Crystals that contain lithium and their calculated density of states near the Fermi level, mean nearest-neighbour distance and density

The following values are calculated, not measured: density of states near the Fermi level, mean nearest-neighbour distance and density for 10 crystals that contain lithium, obtained with r2SCAN+SOC in the unnamed plane-wave code. The mean atomic mass is not a result of the calculations. It follows directly from the formula.

```
crystal     structure  mean atomic mass (u)  DOS within 0.2 eV of the Fermi level (states/eV per atom)  mean nearest-neighbour distance (Å)  density (g/cm³)
LiHf2          I4/mmm                 121.3                                                        0.5                                3.022              9.7
LiInAuSn        F-43m                 109.4                                                        0.4                                2.977              8.9
Li2AuBi         F-43m                 105.0                                                        0.1                                2.918              9.1
LiIn2BiSe2      I-4m2                 100.6                                                        0.0                                2.653              5.5
LiScAuSn        F-43m                  91.9                                                        0.5                                2.880              8.3
CaLiPb          P-6m2                  84.7                                                        0.3                                2.993              5.5
Li2AuP       P6_3/mmc                  60.5                                                        0.1                                2.517              6.6
LiOsO3           R-3c                  49.0                                                        0.4                                1.910              8.3
CaLiGa          P-6m2                  38.9                                                        0.7                                2.922              2.8
Li2BC2         I4/mmm                   9.7                                                        0.3                                1.730              1.7
```

Crystals with a higher mean atomic mass tend to have a higher density as well, although the trend is not strict. An exception is LiIn2BiSe2: its mean atomic mass (100.6 u) is higher than that of LiOsO3 (49.0 u), yet its density (5.5 g/cm³) is lower than that of LiOsO3 (8.3 g/cm³). The lower density of LiIn2BiSe2 follows entirely from the space its atoms occupy. Its volume per atom is 30.14 Å³, against 9.80 Å³ for LiOsO3, and this more than compensates for the higher mean atomic mass, density being mean atomic mass divided by volume per atom. Of the crystals listed, LiHf2 has the highest density, at 9.7 g/cm³, while Li2BC2 has the lowest, at 1.7 g/cm³. Of the crystals listed, 4 contain gold. Their mean density is 8.2 g/cm³, while the others have a mean of 5.6 g/cm³.